Below are the lattice parameter c and volume per atom for 7 crystals with the wurtzite structure. I computed every value with PBEsol+D3(BJ) in Quantum ESPRESSO 7.5.

```
crystal  c (Å)  volume per atom (Å³)
BAs       5.53                 13.33
CuH       4.43                  7.42
AlN       4.96                 10.30
CdS       6.66                 24.13
BN        4.19                  5.82
AgH       4.97                 10.33
BP        5.24                 11.31
```

Every crystal takes the same place in the ranking by lattice parameter c as in the ranking by volume per atom.